### Calculated net spin moments per atom of crystals that contain iron

The following table gives net spin moments per atom for 13 crystals that contain iron. The values were obtained from r2SCAN calculations performed with VASP. The geometries were not optimised in these runs but taken from relaxations performed with PBE+U. The mean atomic mass requires no calculation beyond the formula and is given for reference. These results do not indicate whether each crystal can actually be prepared. Some of the crystals exist only in calculations.

```
crystal      structure  net moment per atom (μB)  mean atomic mass (u)
CsFeTe2O6       P6_3mc                      0.50                  54.0
TlFeSiO4         P2_13                      0.00                  50.3
La2MnFeO6       P2_1/c                      0.00                  48.5
Rb4FeGe2O7         P-1                      0.29                  46.8
Na2FeHgF7         Ima2                      0.00                  39.6
Fe7PbO12          C2/m                      0.30                  39.5
Fe5AgO8           Pmna                      0.36                  36.8
NbFeCo2O6       P2_1/c                      0.10                  36.3
Al7FeSb4O18         P2                      0.17                  34.0
Fe4OF7              Pc                      0.00                  31.0
CaCrFeO4          Pmmn                      0.00                  30.3
Li3FeNi4O8        C2/m                      0.69                  27.5
Li2FeF5           C2/c                      0.00                  20.6
```

Separating the table into the 3 crystals that contain fluorine and the rest gives mean values of net spin moment per atom of 0.00 μB and 0.24 μB, respectively. The net spin moment per atom and the mean atomic mass of these crystals do not appear to be related in any systematic way.